Table of density of states near the Fermi level and Fermi velocity: crystals of space group P3m1

This table holds the density of states near the Fermi level and Fermi velocity of 12 crystals of space group P3m1, calculated with r2SCAN in VASP 6.6.1. Structure relaxation was done earlier, with PBEsol.

| crystal | DOS within 0.2 eV of the Fermi level (states/eV per atom) | mean Fermi velocity (×10⁵ m/s) |
|---|---|---|
| AuSbTe2 | 0.300 | 4.38 |
| InCuAuSn | 0.305 | 11.27 |
| TaWC | 0.316 | 6.98 |
| In2SbN | 0.353 | 4.63 |
| AgAuPdSn | 0.403 | 8.19 |
| HgSiBi2 | 0.470 | 4.63 |
| HfMoC | 0.493 | 2.18 |
| AlWAsC | 0.509 | 6.84 |
| Fe2PdPt | 0.787 | 3.86 |
| Ni2TeO | 0.821 | 3.60 |
| FeCoPd | 0.953 | 2.89 |
| FeCoCu | 0.998 | 2.71 |

As a rule in this table, a higher density of states near the Fermi level goes together with a lower Fermi velocity. An exception is AgAuPdSn: its density of states near the Fermi level is higher than that of AuSbTe2 (0.403 states/eV per atom against 0.300 states/eV per atom), yet its Fermi velocity is higher (8.19 ×10⁵ m/s against 4.38 ×10⁵ m/s). The density of states near the Fermi level is almost equal for AuSbTe2 and InCuAuSn, 0.300 states/eV per atom against 0.305 states/eV per atom, yet the Fermi velocity differs clearly, 4.38 ×10⁵ m/s against 11.27 ×10⁵ m/s.